Formation energy, density and volume per atom of crystals of space group P-4m2

Below are 8 crystals of space group P-4m2. For each one, the table shows the formation energy, density and volume per atom that come out of our PBEsol calculations in VASP.

```
crystal      formation energy (eV/atom)  density (g/cm³)  volume per atom (Å³)
Al2O3                             −2.46             3.31                  10.2
GaAlN2                            −1.06             4.74                  10.9
VFeNi3Pd3                         −0.12            10.06                  12.4
NiCuAg4Sn2                        −0.03            10.01                  16.4
Y2CuAuSb4                         −0.68             8.47                  22.7
Al3AgAs2Se2                       −0.49             4.38                  23.6
InAu2Sn2Sb                        −0.12             9.72                  24.7
Ba2Mg4PbSb3                       −0.57             5.32                  29.5
```

The formation energy runs from −2.46 eV/atom for Al2O3 up to −0.03 eV/atom for NiCuAg4Sn2. If we compare any two crystals, the one with the higher formation energy most often has the higher density as well. One exception shows up with Al3AgAs2Se2 and Y2CuAuSb4: Al3AgAs2Se2 has the higher formation energy (−0.49 eV/atom against −0.68 eV/atom), and still its density is lower, 4.38 g/cm³ against 8.47 g/cm³. Group the 3 crystals that contain aluminium together, and their mean formation energy comes to −1.34 eV/atom. The rest come to −0.30 eV/atom.